We calculated the minimum direct gaps of 17 crystals of three elements with PBE, using CP2K 2026.2, and collected the results in the table. The crystal structures were relaxed beforehand with another method, PBEsol. The mean atomic mass is not a calculated result. It follows directly from the formula.

```
crystal   structure  mean atomic mass (u)  minimum direct gap (eV)
Pb2TeS         R-3m                   144                     0.49
Si4Ge5Sn         Cm                    59                     0.61
NaInTe2      I4/mcm                    98                     0.74
GaIn2N3      I4/mmm                    57                     0.93
Zr2Pb3S7     I4/mmm                    86                     0.98
ZrSiC2         P3m1                    36                     1.15
Si2As2O      Cmc2_1                    44                     1.29
MgZn7Te8         Pm                    94                     1.33
Zr3Sn3N8       R-3m                    53                     1.91
SnSiO4         P321                    35                     2.31
MoPbO4       I4_1/a                    61                     2.70
ScNbO4         P2_1                    34                     2.71
LiNbO3       Pna2_1                    30                     3.15
YScO3          R-3c                    36                     3.82
HfSiO4        P-3m1                    45                     3.89
LuHO2          Pa-3                    52                     4.89
Na2SO4         Fddd                    20                     5.20
```

Start with the extremes: the minimum direct gap is largest for Na2SO4, at 5.20 eV, and smallest for Pb2TeS, at 0.49 eV. As a rule, the higher the mean atomic mass, the smaller the minimum direct gap, though not without exceptions.

One pair that goes against it is MoPbO4 (mean atomic mass 61 u, minimum direct gap 2.70 eV) and ZrSiC2 (mean atomic mass 36 u, minimum direct gap 1.15 eV). MoPbO4 has the higher mean atomic mass, yet its minimum direct gap is larger. Averaged over the 9 crystals that contain oxygen, the minimum direct gap is 3.33 eV. The remaining crystals average 1.02 eV. For Zr3Sn3N8 the mean atomic mass is 53 u and the minimum direct gap 1.91 eV. For LuHO2 these are 52 u and 4.89 eV: nearly the same mean atomic mass, clearly different minimum direct gap.